Calculated maximum atomic spin moment, distance to the site's neighbours and gap between filled and empty levels of point defects in crystals that contain tantalum

Calculations with r2SCAN in the unnamed plane-wave code give the maximum atomic spin moment, distance to the site's neighbours and gap between filled and empty levels of the 6 point defects in crystals that contain tantalum collected in the table.

```
crystal    crystal structure                      defect  max. spin moment of an atom (μB)  mean distance to neighbours (Å)  gap between filled and empty levels (eV)
Ta2O5                   Pmmn                       5% As                               0.5                            2.409                                      1.02
GdTaO4                  C2/c                     12.5% F                               6.9                            2.159                                      0.60
ScTaO4                  P2/c                      25% Hf                               0.2                            2.087                                      0.00
Li2TaNbO6                 R3  Ti-doped, cell of 40 atoms                               0.1                            1.977                                      0.00
TaNb2VO10               Amm2                      25% Ti                               0.2                            1.893                                      0.54
TaNbV2O10                 Pm                       10% N                               0.6                            1.690                                      0.00
```

The distance to the site's neighbours ranges from 1.690 Å for TaNbV2O10 with 10% N to 2.409 Å for Ta2O5 with 5% As. There is a tendency for distance to the site's neighbours and gap between filled and empty levels to go together: a larger distance to the site's neighbours generally comes with a larger gap between filled and empty levels. The tendency has exceptions. One is ScTaO4 with 25% Hf, which has a larger distance to the site's neighbours than TaNb2VO10 with 25% Ti (2.087 Å against 1.893 Å) but a gap between filled and empty levels of 0.00 eV, smaller than the 0.54 eV of TaNb2VO10 with 25% Ti. Averaged over the 3 crystals that contain niobium, the distance to the site's neighbours is 1.853 Å. Over the remaining crystals it is 2.218 Å.